The table below lists the minimum direct gap, lattice parameter a and density of 13 crystals of space group I-42m that contain sulfur, all calculated with HSE06 in VASP.

```
crystal    minimum direct gap (eV)  a (Å)  density (g/cm³)
AlGaAg2S4                     2.24  5.289            4.264
NbCu3S4                       1.48  5.364            4.475
Mg2AlCuS4                     3.52  5.497            2.702
ZnAg2SnS4                     1.44  5.510            4.728
Mg2InCuS4                     2.49  5.625            3.329
LiMg2GaS4                     4.40  5.639            2.457
Li2CdSnS4                     3.05  5.662            3.411
Mg2GaAuS4                     2.65  5.684            4.205
Mg2GaAgS4                     3.35  5.739            3.319
GaAg2BiS4                     1.90  5.828            5.208
AlAgHg2S4                     1.60  5.844            5.832
NaAlHg2S4                     2.08  6.078            4.941
KMg2GaS4                      3.84  6.426            2.527
```

There is a rough trend that the density is lower where the minimum direct gap is larger. The trend breaks for GaAg2BiS4 and NbCu3S4. GaAg2BiS4 has a minimum direct gap of 1.90 eV and NbCu3S4 one of 1.48 eV, yet the density is 5.208 g/cm³ for GaAg2BiS4 and 4.475 g/cm³ for NbCu3S4, so higher for GaAg2BiS4. The mean density is 3.090 g/cm³ for the 6 crystals that contain magnesium and 4.694 g/cm³ for all other crystals in the table. Calculations like these don't tell us whether all of these crystals can actually be made, and some of them exist only on paper.